**Calculated mean nearest-neighbour distance and density of crystals of space group R-3m**

The table below lists the mean nearest-neighbour distance and density of 11 crystals of space group R-3m, calculated with SevenNet-l3i5 in SevenNet 0.13.0. You can get the mean atomic mass from the formula alone, without any calculation of the crystal.

| crystal | mean nearest-neighbour distance (Å) | density (g/cm³) | mean atomic mass (u) |
|---|---|---|---|
| HfWC2 | 2.230 | 14.1 | 96.59 |
| InAgO2 | 2.139 | 6.8 | 63.67 |
| Y2C | 2.485 | 4.5 | 63.27 |
| Ni | 2.483 | 9.0 | 58.69 |
| BaZnO2 | 2.013 | 4.2 | 58.68 |
| Ba3Cr2O8 | 1.948 | 5.0 | 49.54 |
| ZrNbO4 | 2.196 | 6.2 | 41.35 |
| NiO | 2.112 | 6.6 | 37.35 |
| CaSi2 | 2.615 | 2.4 | 32.08 |
| Ti2CN | 2.142 | 5.1 | 30.44 |
| Na3Li2F5 | 2.206 | 2.7 | 17.78 |

The largest mean nearest-neighbour distance in the table belongs to CaSi2 (2.615 Å), the smallest to Ba3Cr2O8 (1.948 Å). Sorting by mean nearest-neighbour distance does not sort the crystals by density in any clear way, so the two seem unrelated in this table. For HfWC2 the mean nearest-neighbour distance is 2.230 Å and the density 14.1 g/cm³. For Na3Li2F5 these are 2.206 Å and 2.7 g/cm³: nearly the same mean nearest-neighbour distance, clearly different density.